The table lists the minimum optical phonon frequency and density of 9 crystals that contain nitrogen. All values were calculated with PET-OMat-S in UPET 0.3.1.

| crystal | structure | min. optical phonon at Γ (cm⁻¹) | density (g/cm³) |
|---|---|---|---|
| YGaN2 | P4/mmm | -246.63 | 6.03 |
| MgHg2N2 | I4/mcm | -173.94 | 8.51 |
| Hf4GaN3 | P6_3/mmc | 36.78 | 12.57 |
| Hf3CN2 | P-3m1 | 94.83 | 13.30 |
| Ge3N4 | P31c | 108.84 | 5.09 |
| ZrHfTi3N5 | Imm2 | 118.47 | 7.56 |
| Ti5Nb2N7 | C2/m | 121.64 | 6.19 |
| NbW2C2N | P3m1 | 136.39 | 12.78 |
| ScAl2GaN4 | Cm | 171.54 | 3.92 |

Minimum optical phonon frequency and density vary without a clear pattern across the table. For minimum optical phonon frequency, ScAl2GaN4 stands at the top with 171.54 cm⁻¹. YGaN2 stands at the bottom with -246.63 cm⁻¹. Negative entries in the table denote imaginary phonon frequencies. These indicate that the structure is not stable in this form.